## Crystals that contain cobalt: density and mean nearest-neighbour distance

Table contents: density and mean nearest-neighbour distance of 13 crystals that contain cobalt, from WC calculations performed with SIESTA. Unlike the other columns, the mean atomic mass follows from the chemical formula rather than from calculation.

| crystal | mean atomic mass (u) | density (g/cm³) | mean nearest-neighbour distance (Å) |
|---|---|---|---|
| CoAuSn8 (C222) | 120.6 | 8.5 | 2.71 |
| HfCo (CsCl type) | 118.7 | 13.2 | 2.69 |
| CoCu2Sn (Heusler) | 76.2 | 9.5 | 2.59 |
| Al2CoAg (P4/mmm) | 55.2 | 6.6 | 2.55 |
| Al13CdCo2 (Amm2) | 36.3 | 3.7 | 2.54 |
| LaCo2Ge2 (I4/mmm) | 80.4 | 8.0 | 2.51 |
| CoCuMo6 (Pm-3) | 87.3 | 10.1 | 2.49 |
| Fe3Co2Ni (P4/mmm) | 57.3 | 8.6 | 2.43 |
| CoSi (P4/mmm) | 43.5 | 6.9 | 2.40 |
| Co3PdSi4 (R3) | 49.4 | 7.2 | 2.34 |
| CoNiSi4 (Pmmn) | 38.3 | 5.0 | 2.30 |
| Ti4AlCoN2 (P-6m2) | 38.2 | 5.2 | 2.22 |
| Be12Co (I4/mmm) | 12.9 | 2.7 | 2.10 |

Among the listed crystals, mean nearest-neighbour distance is largest for CoAuSn8 (2.71 Å) and smallest for Be12Co (2.10 Å). A larger mean nearest-neighbour distance is mostly accompanied by a higher mean atomic mass. For Al13CdCo2 and Co3PdSi4 the trend does not hold: Al13CdCo2 has the larger mean nearest-neighbour distance (2.54 Å, 2.34 Å for Co3PdSi4), and its mean atomic mass of 36.3 u is lower than the 49.4 u of Co3PdSi4. A further deviation occurs for Al2CoAg and CoCuMo6. With mean nearest-neighbour distance values of 2.55 Å and 2.49 Å, Al2CoAg has the larger mean nearest-neighbour distance, yet its mean atomic mass (55.2 u) is lower than that of CoCuMo6 (87.3 u).